We calculated the work function and surface energy of 8 films with (10-11) faces. The method was PBEsol. The program was VASP. The results are collected in the table below.

| crystal | crystal structure | film | work function (eV) | surface energy (J/m²) |
|---|---|---|---|---|
| Co6Ir(10-11) | R-3 | 4.2 Å | 4.410 | 2.9 |
| Fe2Ni3(10-11) | R-3m | 6.4 Å | 4.657 | 2.7 |
| SiC4(10-11) | R-3m | 4.8 Å | 4.903 | 1.7 |
| Bi(10-11) | R-3m | 14.8 Å | 4.242 | 0.4 |
| NiCu4(10-11) | R-3m | 8.6 Å | 4.694 | 2.0 |
| Cu4Pt(10-11) | R-3m | 6.8 Å | 4.842 | 1.9 |
| TaN(10-11) | P-62m | 9.7 Å | 4.105 | 2.7 |
| Mg3Cd(10-11) | P6_3/mmc | 11.0 Å | 3.838 | 0.8 |

Next, compare the work function with the surface energy. In this table, the two show no clear relation. Let us start with the surface energy. Co6Ir(10-11) has the highest surface energy in the table, at 2.9 J/m². Bi(10-11) has the lowest, at 0.4 J/m².